Collected below are 12 point defects in crystals that contain carbon and their maximum shift of a host atom and gap between filled and empty levels, each value the result of a PBE calculation in VASP.

```
crystal     crystal structure                                                                                     defect  max. shift of a host atom (Å)  gap between filled and empty levels (eV)
Si7SnC8                    Pm                                           C-on-Si antisite (site 5 of 7), cell of 32 atoms                          0.208                                     1.313
Si6GeC5                  P31m                                                 Si vacancy (site 3 of 3), cell of 35 atoms                          1.819                                     0.043
SiSnC2                   P3m1                                                 C vacancy (next to 4 Si), cell of 31 atoms                          0.195                                     0.151
HfTi2Si3C6               P31m                                                        Hf-on-Ti antisite, cell of 36 atoms                          0.099                                     1.099
BaCd2SeC                 P3m1  Se-on-Cd antisite (7-fold site), −1% biaxial strain in the (0001) plane, cell of 30 atoms                          0.943                                     0.034
MgCO3                    R-3c                                                                C vacancy, cell of 39 atoms                          0.047                                     0.000
SiC                      P3m1                                                 Si vacancy (site 4 of 5), cell of 39 atoms                          0.313                                     0.383
K2PdC2                  P-3m1                                                           H interstitial, cell of 31 atoms                          0.229                                     0.161
HfSiC2                    R3m                                                               Hf vacancy, cell of 27 atoms                          0.220                                     0.000
ZnCdC2O6                  R-3                                                           C interstitial, cell of 41 atoms                          0.903                                     2.005
GeSiC2                    R3m                                           Si-on-C antisite (site 2 of 2), cell of 28 atoms                          0.280                                     0.394
Si4SnC5                  P3m1                                                           C interstitial, cell of 31 atoms                          0.617                                     0.094
```

No clear pattern links gap between filled and empty levels and maximum shift of a host atom among these crystals.